For each of 11 crystals that contain platinum, the table gives the degree of spin polarisation near the Fermi level and density of states near the Fermi level as calculated with r2SCAN+rVV10 in VASP. I took the structures from an earlier relaxation with PBEsol.

| crystal | degree of spin polarisation (%) | DOS within 0.2 eV of the Fermi level (states/eV per atom) |
|---|---|---|
| FeNi2Pt (Pmmm) | 58.1 | 0.77 |
| Co2NiPt (Cmmm) | 61.8 | 0.75 |
| AlCo2Pt (Pmmm) | 61.1 | 0.76 |
| FePt (P4/mmm) | 47.3 | 0.66 |
| VPtTe4 (P2/m) | 24.7 | 0.42 |
| Fe2PdPt (Pmmm) | 53.1 | 0.59 |
| MnFe6Pt (P4/mmm) | 61.0 | 0.64 |
| Ni2PdPt2 (Imm2) | 65.2 | 1.03 |
| FeNiPdPt (P2/m) | 62.5 | 0.81 |
| MnFeNi3Pt3 (P-4m2) | 35.1 | 0.46 |
| NiPd2Pt (Pmm2) | 58.7 | 1.05 |

Crystals with a higher density of states near the Fermi level mostly have a higher degree of spin polarisation near the Fermi level as well. An exception to this is NiPd2Pt. Its density of states near the Fermi level (1.05 states/eV per atom) is higher than that of Co2NiPt (0.75 states/eV per atom), yet its degree of spin polarisation near the Fermi level (58.7 %) is lower than the 61.8 % of Co2NiPt. The same kind of exception appears when I compare FeNi2Pt with MnFe6Pt. The density of states near the Fermi level of FeNi2Pt is 0.77 states/eV per atom and that of MnFe6Pt is 0.64 states/eV per atom, so FeNi2Pt has the higher density of states near the Fermi level. Even so, the degree of spin polarisation near the Fermi level of FeNi2Pt (58.1 %) is lower than that of MnFe6Pt (61.0 %).